This table holds calculated density and mean nearest-neighbour distance for 12 crystals that contain sulfur. The calculations used PET-OMAD-S as implemented in UPET.

```json
[
  {"crystal": "Li2CuS2 (I-4)", "density (g/cm³)": 2.91, "mean nearest-neighbour distance (Å)": 2.32},
  {"crystal": "Mg2TeS (P-4m2)", "density (g/cm³)": 3.15, "mean nearest-neighbour distance (Å)": 2.56},
  {"crystal": "SrCaS2 (P4/mmm)", "density (g/cm³)": 3.24, "mean nearest-neighbour distance (Å)": 2.91},
  {"crystal": "Ca2SeS (P4/mmm)", "density (g/cm³)": 3.33, "mean nearest-neighbour distance (Å)": 2.88},
  {"crystal": "CuPS2 (Amm2)", "density (g/cm³)": 4.28, "mean nearest-neighbour distance (Å)": 2.34},
  {"crystal": "Na2In2SeS3 (Cm)", "density (g/cm³)": 4.35, "mean nearest-neighbour distance (Å)": 2.70},
  {"crystal": "Al2Cu2Se3S (C2)", "density (g/cm³)": 4.58, "mean nearest-neighbour distance (Å)": 2.32},
  {"crystal": "AgGaS2 (P-4m2)", "density (g/cm³)": 4.80, "mean nearest-neighbour distance (Å)": 2.35},
  {"crystal": "GaCuSeS (I2_12_12_1)", "density (g/cm³)": 5.12, "mean nearest-neighbour distance (Å)": 2.31},
  {"crystal": "LuNbS4 (I4_1/a)", "density (g/cm³)": 5.20, "mean nearest-neighbour distance (Å)": 2.37},
  {"crystal": "Cd5Te4S (R3m)", "density (g/cm³)": 5.69, "mean nearest-neighbour distance (Å)": 2.72},
  {"crystal": "WS2 (P2_1/c)", "density (g/cm³)": 8.21, "mean nearest-neighbour distance (Å)": 2.36}
]
```

Across these crystals, the density does not follow the mean nearest-neighbour distance in any clear way. The highest density belongs to WS2, at 8.21 g/cm³. The lowest density belongs to Li2CuS2, at 2.91 g/cm³.